This section records the mean nearest-neighbour distance, surface energy and net spin moment per atom calculated for 13 films that contain iron. All values came from PBEsol calculations carried out in VASP 6.6.1.

```
crystal         crystal structure    film  mean nearest-neighbour distance (Å)  surface energy (J/m²)  net moment per atom (μB)
FeSn2(101)                 I4/mcm   4.1 Å                                 2.53                    1.0                       0.7
Li2FeCoO4(010)               C2/m   4.2 Å                                 1.87                    1.7                       0.7
FeCoPt2(110)                 Pmmm   8.7 Å                                 2.56                    2.0                       1.4
GaFe3(0001)              P6_3/mmc   8.2 Å                                 2.47                    2.2                       1.7
AlFe2Co(110)               P4/mmm   7.7 Å                                 2.39                    2.4                       1.5
FeCo3(001)                   C2/c   6.1 Å                                 2.42                    2.5                       1.9
FeNi(100)                    Pmmn   3.8 Å                                 2.36                    2.6                       1.8
FeCoNi(100)                  I4mm   6.1 Å                                 2.37                    2.7                       1.7
FeCo(10-10)                  R-3m   5.0 Å                                 2.39                    2.8                       2.2
MnFe3NiPt(110)               P4mm   5.4 Å                                 2.48                    2.8                       2.2
Fe5Co(010)                   Cmmm  12.0 Å                                 2.41                    2.9                       2.4
Fe4Ni(110)                   I4/m   8.8 Å                                 2.40                    3.0                       2.3
MnFeCo2(110)                 P4mm   5.1 Å                                 2.40                    3.2                       2.3
```

A higher surface energy was usually found in the crystals whose net spin moment per atom was larger. One exception was FeCo3(001), whose net spin moment per atom of 1.9 μB was larger than the 1.7 μB of FeCoNi(100), while its surface energy, 2.5 J/m², was lower than that of FeCoNi(100), 2.7 J/m².